Volumes per atom across crystals that contain selenium

Volumes per atom, calculated with PET-OMat-S in UPET, for 10 crystals that contain selenium. Values are below. Mean atomic mass is not a calculated result. It follows from the formula. Some of these crystals exist only on paper. Whether all of them can be made is not shown by these calculations.

```
crystal             volume per atom (Å³)  mean atomic mass (u)
MgCd5Te4Se2 (P3m1)                  33.8                 104.6
Cd4TeSe3 (Cm)                       31.5                 101.8
Mg2Cd4Se3S3 (P3m1)                  27.0                  69.3
MgCd4SeS4 (R3m)                     26.3                  68.1
Cd7Te3Se3S (Cm)                     25.8                 102.8
MgPbSe2 (I4/mcm)                    25.1                  97.4
NaGaTeSe (P4mm)                     24.9                  74.8
Mg2TeSe (P-6m2)                     23.9                  63.8
TiZnCu2Se2S2 (C2)                   20.8                  57.8
Zn2SeS (R-3m)                       18.0                  60.4
```

- Where the mean atomic mass is higher, the volume per atom is mostly larger as well.
- Cd7Te3Se3S is an exception with respect to Mg2Cd4Se3S3. Its mean atomic mass is higher (102.8 u against 69.3 u), but its volume per atom is smaller (25.8 Å³ against 27.0 Å³).
- A further exception is MgPbSe2 versus MgCd4SeS4. MgPbSe2 has mean atomic mass 97.4 u and volume per atom 25.1 Å³. MgCd4SeS4 has mean atomic mass 68.1 u and volume per atom 26.3 Å³. The higher mean atomic mass goes with the smaller volume per atom here too.
- Split the table. The 5 crystals that contain cadmium have a mean volume per atom of 28.9 Å³. The remaining ones have 22.5 Å³.
- For volume per atom, MgCd5Te4Se2 is at the top with 33.8 Å³ and Zn2SeS at the bottom with 18.0 Å³.